### A table of maximum atomic spin moment and density of states near the Fermi level for point defects in crystals that contain cobalt

Below are the maximum atomic spin moment and density of states near the Fermi level of 9 point defects in crystals that contain cobalt. All values were calculated with LDA in SIESTA. The crystal structures had been relaxed with PBEsol before these calculations.

| crystal | crystal structure | defect | max. spin moment of an atom (μB) | DOS within 0.4 eV of the Fermi level (states/eV per atom) |
|---|---|---|---|---|
| Al2Co | CdI2 type | Al-on-Co antisite, cell of 27 atoms | 0.00 | 0.639 |
| CoNiO3 | R-3 | Ni-on-Co antisite, cell of 40 atoms | 0.69 | 0.639 |
| CaCo2As2 | I4/mmm | As-on-Co antisite, cell of 25 atoms | 0.53 | 0.713 |
| Ti2Al3Co | P4mm | 8.33% Zn | 0.12 | 0.787 |
| AlCo | R-3m | Al-on-Co antisite, cell of 32 atoms | 0.51 | 0.910 |
| Co4Cu3 | P3m1 | 16.7% Ni | 1.54 | 0.950 |
| ZrVCoSi2 | I-4m2 | 25% Ge | 0.81 | 0.976 |
| Co3Rh3Ru2 | P3m1 | 8.33% Zn | 1.57 | 1.304 |
| YCo5 | P6/mmm | 10% Ni | 1.33 | 1.553 |

Co3Rh3Ru2 with 8.33% Zn has the largest maximum atomic spin moment in the table, 1.57 μB, and the Al-on-Co antisite in Al2Co has the smallest, 0.00 μB. The density of states near the Fermi level and the maximum atomic spin moment tend to rise together: a higher density of states near the Fermi level usually goes with a larger maximum atomic spin moment.

An exception is Ti2Al3Co with 8.33% Zn, whose density of states near the Fermi level of 0.787 states/eV per atom is higher than that of the Ni-on-Co antisite in CoNiO3 (0.639 states/eV per atom), while its maximum atomic spin moment, 0.12 μB, is smaller than that of the Ni-on-Co antisite in CoNiO3, 0.69 μB. On average, the maximum atomic spin moment is 0.21 μB for the 3 crystals that contain aluminium and 1.08 μB for the rest.